The table lists 15 crystals that contain tungsten. For each crystal it gives the electron–phonon coupling constant, electron mean free path at 300 K and mean nearest-neighbour distance. All values were calculated with PBEsol in the unnamed code.

```
crystal   structure  electron–phonon coupling λ  electron mean free path at 300 K (nm)  mean nearest-neighbour distance (Å)
TaW          P4/mmm                        0.47                                    9.3                                2.768
TaWMo2        F-43m                        0.26                                   17.8                                2.744
TaW2         I4/mmm                        0.15                                   29.0                                2.743
Ta2W3          R-3m                        0.17                                   23.7                                2.740
W3Mo5         Im-3m                        0.37                                   13.6                                2.718
WMo            Cmmm                        0.34                                   15.0                                2.715
NbWMo2         Cmmm                        0.25                                   19.1                                2.712
Re2W3          R-3m                        0.79                                    4.8                                2.679
CuIr2W       P4/mmm                        0.54                                    5.2                                2.644
NbWSi4       P4/mmm                        0.19                                   14.2                                2.634
IrW7           Pm-3                        0.70                                    3.7                                2.572
W2P3          P-6m2                        0.30                                    7.7                                2.322
RuW2MoC4       Pmm2                        0.36                                    7.2                                2.165
W2C            Pnnm                        0.69                                    4.3                                2.104
TiWN         Pmn2_1                        0.44                                    5.3                                2.058
```

The mean nearest-neighbour distance mostly grows with the electron mean free path at 300 K. A few crystals may break this pattern. Compare NbWMo2 with TaW. The electron mean free path at 300 K is longer for NbWMo2, at 19.1 nm against 9.3 nm. The mean nearest-neighbour distance of NbWMo2, 2.712 Å, is nevertheless smaller than that of TaW, 2.768 Å. W2P3 and Re2W3 are also an exception. W2P3 has the longer electron mean free path at 300 K, with 7.7 nm against 4.8 nm. Yet its mean nearest-neighbour distance is smaller, with 2.322 Å against 2.679 Å. Compare CuIr2W with TiWN. Their electron mean free paths at 300 K are close, 5.2 nm and 5.3 nm. Their mean nearest-neighbour distances are not, 2.644 Å and 2.058 Å. Of all crystals here, TaW has the largest mean nearest-neighbour distance. Its value is 2.768 Å. The smallest mean nearest-neighbour distance is that of TiWN, at 2.058 Å.